# Ionisation energy, surface energy and minimum direct gap of films with (110) faces that contain phosphorus

The table lists the ionisation energy, surface energy and minimum direct gap of 10 films with (110) faces that contain phosphorus. All values were calculated with r2SCAN in GPAW 26.7.0.

```
crystal       crystal structure    film  ionisation energy (eV)  surface energy (J/m²)  minimum direct gap (eV)
CdSnP2(110)               I-42d   8.3 Å                     5.5                  0.696                      1.4
AlP(110)            zinc blende  13.5 Å                     6.0                  1.037                      1.7
ZnSiP2(110)               I-42d   9.5 Å                     5.8                  0.978                      1.3
LuPO4(110)             I4_1/amd   7.2 Å                     7.8                  1.121                      5.2
MgGeP2(110)               I-42d   6.1 Å                     5.5                  0.839                      0.8
GaP(110)            zinc blende   5.8 Å                     5.7                  0.956                      1.1
CuPN2(110)                I-42d   9.3 Å                     5.6                  1.599                      1.9
AlPO4(110)               C222_1  10.2 Å                     8.5                  1.088                      6.0
BP(110)             zinc blende  16.0 Å                     5.7                  2.086                      1.7
SrCaPCl(110)             P4/mmm  15.2 Å                     3.4                  0.333                      1.0
```

- Of all entries, AlPO4(110) shows the largest minimum direct gap (6.0 eV). The smallest minimum direct gap belongs to MgGeP2(110) (0.8 eV).
- The minimum direct gap and the surface energy tend to rise together. Some crystals do not follow this.
- AlPO4(110) has a larger minimum direct gap than BP(110), at 6.0 eV against 1.7 eV. Yet its surface energy is lower, at 1.088 J/m² against 2.086 J/m².